# Table of distance to the site's neighbours and change in volume per atom for boron-doped crystals

UPET calculations at the PET-OMAD-S level gave the distance to the site's neighbours and change in volume per atom of the 16 boron-doped crystals listed here.

| crystal | crystal structure | defect | mean distance to neighbours (Å) | change in volume (%) |
|---|---|---|---|---|
| NbC | I4/mmm | B-doped, +1.6% biaxial strain in the (001) plane, cell of 32 atoms | 2.282 | 0.256 |
| ZrTa5C6 | P-3m1 | B-doped, cell of 48 atoms | 2.245 | 0.327 |
| NbMo2CN2 | P-6m2 | B-doped, cell of 24 atoms | 2.196 | 0.573 |
| HfWN | P31m | B-doped, cell of 27 atoms | 2.195 | 1.318 |
| TiNb3Al2C2 | P3m1 | B-doped, cell of 32 atoms | 2.194 | 0.671 |
| NiSe2 | Pa-3 | B-doped, cell of 24 atoms | 2.175 | -2.976 |
| SiGeSn | P-3m1 | B-doped, cell of 24 atoms | 2.166 | -3.764 |
| Ti3Al2MoN2 | P3m1 | B-doped, cell of 32 atoms | 2.118 | 1.640 |
| Ti2AlN | P6_3/mmc | B-doped, cell of 32 atoms | 2.116 | 1.702 |
| Zn3Ga2Se6 | R3 | B-doped, cell of 33 atoms | 2.111 | -2.873 |
| Si3Ge4Sn | I2_12_12_1 | B-doped, cell of 32 atoms | 2.110 | -2.941 |
| Si3Ge | P2/m | B-doped, cell of 32 atoms | 2.080 | -2.853 |
| Si7C | C2/m | B-doped, cell of 32 atoms | 2.074 | 0.952 |
| Si2GeC | P3m1 | B-doped, cell of 32 atoms | 2.030 | 1.339 |
| WMoSi4C6 | P3m1 | B-doped, cell of 48 atoms | 1.738 | -1.332 |
| CdSiTeC | P3m1 | B-doped, cell of 36 atoms | 1.430 | -1.315 |

Change in volume per atom and distance to the site's neighbours show no clear relation in this table. B-doped NbC has the largest distance to the site's neighbours in the table (2.282 Å), and B-doped CdSiTeC has the smallest (1.430 Å).